**Films that contain nitrogen, computed minimum direct gap and mean nearest-neighbour distance**

For 9 films that contain nitrogen, minimum direct gap and mean nearest-neighbour distance were calculated with r2SCAN, using VASP 6.6.1. The results are tabulated below.

```
crystal	crystal structure	film	minimum direct gap (eV)	mean nearest-neighbour distance (Å)
NaCNO(11-20)	R3m	6.9 Å	5.3	1.4811
Li2CN2(100)	I4/mmm	5.5 Å	4.0	1.5330
B2PN(11-20)	R3m	5.8 Å	1.5	1.5728
SiN2(110)	Pa-3	4.7 Å	0.4	1.5764
Ge2N2O(110)	Cmc2_1	14.8 Å	2.7	1.7770
TaNO(001)	C2/m	6.4 Å	2.4	1.9301
ScAl5N6(010)	C2/m	8.8 Å	1.2	1.9462
Sn3N4(0001)	P6_3/m	5.2 Å	0.3	2.0047
Ga2AsN(11-20)	P3m1	5.4 Å	1.2	2.0337
```

As a rule, the minimum direct gap is smaller in crystals whose mean nearest-neighbour distance is larger. Compare Ge2N2O(110) and B2PN(11-20): mean nearest-neighbour distance is 1.7770 Å and 1.5728 Å, minimum direct gap is 2.7 eV and 1.5 eV. So Ge2N2O(110) has the larger mean nearest-neighbour distance but the larger minimum direct gap. Mean minimum direct gap: 3.5 eV for the 3 crystals that contain oxygen, 1.4 eV for the rest.